In this section I turn to 10 crystals of three elements. Their bulk modulus and density of states at the Fermi level, as listed below, come from calculations with PBE that I carried out in CP2K 2026.2.

| crystal | structure | bulk modulus (GPa) | DOS at the Fermi level (states/eV per atom) |
|---|---|---|---|
| InAg3O2 | R-3m | 41 | 0.10 |
| TaNbS8 | P422 | 70 | 0.23 |
| Al2CuAg | P2/m | 96 | 0.32 |
| SrHfC4 | C2/m | 103 | 0.25 |
| Sc3InN | Pm-3m | 104 | 0.49 |
| Sc3TlN | Pm-3m | 105 | 0.48 |
| NbAlMo2 | Heusler | 194 | 0.86 |
| NbNiMo2 | Heusler | 211 | 1.71 |
| TiWO4 | Cmmm | 231 | 0.65 |
| TaNbC2 | P-6m2 | 250 | 0.45 |

There is a tendency, though not a strict one, for the density of states at the Fermi level to increase with the bulk modulus. I note an exception in TaNbC2 and NbAlMo2. Although TaNbC2 has a higher bulk modulus (250 GPa) than NbAlMo2 (194 GPa), its density of states at the Fermi level of 0.45 states/eV per atom is lower than the 0.86 states/eV per atom found for NbAlMo2.